**Calculated substitution energy and distance to the site's neighbours for zinc-doped crystals that contain oxygen**

The table below lists the substitution energy and distance to the site's neighbours of 16 zinc-doped crystals that contain oxygen, calculated with r2SCAN in the unnamed plane-wave code.

```
crystal	crystal structure	defect	substitution energy (eV)	mean distance to neighbours (Å)
LaCu7O12	Im-3	Zn-doped, cell of 40 atoms	-1.291	2.0375
SrTiO3	cubic perovskite	Zn-doped, cell of 40 atoms	9.177	2.0110
ScInSi2O7	C2	Zn-doped, cell of 44 atoms	3.183	2.1568
TaInO4	P2/c	Zn-doped, cell of 24 atoms	3.077	2.1183
In2Si2O7	C2/m	Zn-doped, cell of 33 atoms	3.180	2.1216
InCuO2	R-3m	Zn-doped, cell of 28 atoms	1.113	2.1371
LiAl10CuO16	P2/m	Zn-doped, cell of 28 atoms	2.977	1.9387
Sr3LiSbO6	R-3c	Zn-doped, cell of 44 atoms	3.888	2.2775
GaBO3	R-3c	Zn-doped, cell of 40 atoms	6.473	1.7753
IrO2	rutile	Zn-doped, cell of 24 atoms	-0.744	2.0259
Ba2In2O5	Ima2	Zn-doped, cell of 36 atoms	2.291	2.1816
CoPtO2	R-3m	Zn-doped, cell of 28 atoms	0.334	2.0006
ScGaCu2O4	P-3m1	Zn-doped, cell of 32 atoms	1.530	2.1224
AlGa3O6	R3	Zn-doped, cell of 40 atoms	3.205	2.0633
Sc2GaInO6	R3	Zn-doped, cell of 40 atoms	3.217	2.0889
Cu4O3	I4_1/amd	Zn-doped, cell of 28 atoms	-1.225	1.9919
```

Within this set, the distance to the site's neighbours does not follow the substitution energy in any clear way. Split the table into the 5 crystals that contain copper and the rest. The mean substitution energy is 0.621 eV for the first group and 3.389 eV for the second.